### Maximum zone-centre phonon frequency without LO shift and density for a set of crystals that contain indium

For 10 crystals that contain indium, the maximum zone-centre phonon frequency without LO shift and density were calculated with SevenNet-l3i5. The calculations were run in SevenNet, and the results are collected in the table below.

| crystal | structure | max. phonon at Γ, no LO shift (cm⁻¹) | density (g/cm³) |
|---|---|---|---|
| GaInSe2 | P4/mmm | 144 | 5.91 |
| InAuAs2 | P4/mmm | 160 | 8.97 |
| EuAl2In2 | Imm2 | 285 | 5.80 |
| InCu2N | R-3m | 297 | 7.77 |
| AlIn3Bi2P2 | R3m | 311 | 5.67 |
| Al2In2Sb3P | Pmm2 | 336 | 4.64 |
| AlIn4As4N | Cm | 413 | 5.44 |
| Al2In4As3N3 | P3m1 | 508 | 5.37 |
| In2Pb3O6 | I4/mmm | 549 | 8.59 |
| ScIn3O6 | Cm | 616 | 6.00 |

No clear trend connects the density with the maximum zone-centre phonon frequency without LO shift here. The maximum zone-centre phonon frequency without LO shift ranges from 144 cm⁻¹ for GaInSe2 to 616 cm⁻¹ for ScIn3O6.